**Computed change in volume per atom and distance to the site's neighbours for manganese-doped crystals**

For 7 manganese-doped crystals, the following table gives the change in volume per atom and distance to the site's neighbours as calculated with MACE-MPA-0 in MACE.

```json
[
  {"crystal": "CrAlCo2", "crystal structure": "Heusler", "defect": "Mn-doped, cell of 32 atoms", "change in volume (%)": 0.00, "mean distance to neighbours (Å)": 2.4904},
  {"crystal": "MoF3", "crystal structure": "R-3c", "defect": "Mn-doped, cell of 32 atoms", "change in volume (%)": -0.04, "mean distance to neighbours (Å)": 2.1406},
  {"crystal": "CrAl5", "crystal structure": "P6_322", "defect": "Mn-doped, cell of 36 atoms", "change in volume (%)": -0.20, "mean distance to neighbours (Å)": 2.7346},
  {"crystal": "TiVSi2", "crystal structure": "Cmmm", "defect": "Mn-doped, cell of 32 atoms", "change in volume (%)": -0.28, "mean distance to neighbours (Å)": 2.6601},
  {"crystal": "TiIr3", "crystal structure": "Cu3Au type", "defect": "Mn-doped, cell of 32 atoms", "change in volume (%)": -0.45, "mean distance to neighbours (Å)": 2.7212},
  {"crystal": "TiAg", "crystal structure": "P4/nmm", "defect": "Mn-doped, cell of 32 atoms", "change in volume (%)": -0.61, "mean distance to neighbours (Å)": 2.8673},
  {"crystal": "HgTe", "crystal structure": "zinc blende", "defect": "Mn-doped, cell of 32 atoms", "change in volume (%)": -0.91, "mean distance to neighbours (Å)": 2.7636}
]
```

Looking down the distance to the site's neighbours column, the largest value belongs to Mn-doped TiAg (2.8673 Å) and the smallest to Mn-doped MoF3 (2.1406 Å). On the whole, crystals with a larger distance to the site's neighbours have a smaller change in volume per atom, though not every pair follows this.

Not every crystal fits, though. Mn-doped CrAlCo2 has a larger distance to the site's neighbours than Mn-doped MoF3 (2.4904 Å against 2.1406 Å), yet a larger change in volume per atom (0.00 % against -0.04 %). The distance to the site's neighbours of Mn-doped CrAl5, 2.7346 Å, is very close to that of Mn-doped HgTe, 2.7636 Å. Their change in volume per atom is not: -0.20 % for Mn-doped CrAl5 and -0.91 % for Mn-doped HgTe. The 3 crystals that contain titanium have a mean distance to the site's neighbours of 2.7495 Å. The others average 2.5323 Å.